Calculations with LDA in GPAW were carried out for 9 films with (010) faces. The table gives the resulting minimum direct gap, electron affinity and mean nearest-neighbour distance.

| crystal | crystal structure | film | minimum direct gap (eV) | electron affinity (eV) | mean nearest-neighbour distance (Å) |
|---|---|---|---|---|---|
| YTaO4(010) | P2/c | 5.4 Å | 4.71 | 3.25 | 1.92 |
| MgZn2S3(010) | Cm | 11.5 Å | 2.55 | 3.59 | 2.28 |
| SiGeN2O(010) | Cc | 11.2 Å | 2.47 | 4.43 | 1.69 |
| ZnCd2SeS2(010) | Cm | 4.0 Å | 2.08 | 3.94 | 2.31 |
| Ga2S3(010) | Cc | 6.3 Å | 1.90 | 4.67 | 2.26 |
| La2S3(010) | Pnma | 6.1 Å | 1.77 | 3.47 | 2.76 |
| Al2GaP3(010) | Imm2 | 11.7 Å | 1.69 | 4.55 | 2.33 |
| Ga3AlAs4(010) | Cm | 6.0 Å | 0.83 | 4.75 | 2.42 |
| AlGa2In2As5(010) | Cm | 6.1 Å | 0.57 | 5.02 | 2.47 |

Of the crystals in the table, La2S3(010) has the largest mean nearest-neighbour distance (2.76 Å) and SiGeN2O(010) the smallest (1.69 Å). On the whole, the minimum direct gap is smaller where the mean nearest-neighbour distance is larger, though the tendency is not strict. Comparing La2S3(010) with Ga3AlAs4(010) gives a counterexample. The mean nearest-neighbour distance is larger for La2S3(010) (2.76 Å against 2.42 Å), while the minimum direct gap is larger (1.77 eV against 0.83 eV).